The band gaps of crystals of space group Cm from calculation

For 16 crystals of space group Cm, the band gaps were computed with GPAW using r2SCAN. The values are collected in the table below. Relaxation of the crystal structures had been carried out with PBE before the present calculations. Only the mean atomic mass is independent of the calculations. It is obtained from the formula of each crystal.

\begin{tabular}{lrr}
\hline
crystal & mean atomic mass (u) & band gap (eV) \\
\hline
GaIn5As6 & 91 & 0.000 \\
Bi2TeC & 139 & 0.000 \\
Ga2Ge2Te5 & 103 & 0.000 \\
AlGa3Sb3P & 79 & 0.270 \\
CdSiGe2S5 & 50 & 0.349 \\
AlGaIn4As3P3 & 73 & 0.512 \\
Si4Ge & 37 & 0.779 \\
Al2Ga2InAs5 & 68 & 1.026 \\
K2Na3Ag3Se4 & 66 & 1.305 \\
Zn4TeSe3 & 78 & 1.305 \\
Sc2AlGaN4 & 30 & 1.448 \\
HfNb2GeO8 & 47 & 1.681 \\
Al4AsP3 & 34 & 1.827 \\
LuGa3O6 & 48 & 2.660 \\
AlGa3O6 & 33 & 3.090 \\
Al3BN4 & 18 & 4.905 \\
\hline
\end{tabular}

Averaged over the 3 crystals that contain oxygen, the band gap is 2.477 eV, whereas the others average 1.056 eV. Crystals with a larger band gap tend to have a lower mean atomic mass. Counter to this trend, the band gap of Zn4TeSe3 (1.305 eV) is larger than that of CdSiGe2S5 (0.349 eV), and yet the mean atomic mass of Zn4TeSe3 (78 u) is higher than that of CdSiGe2S5 (50 u).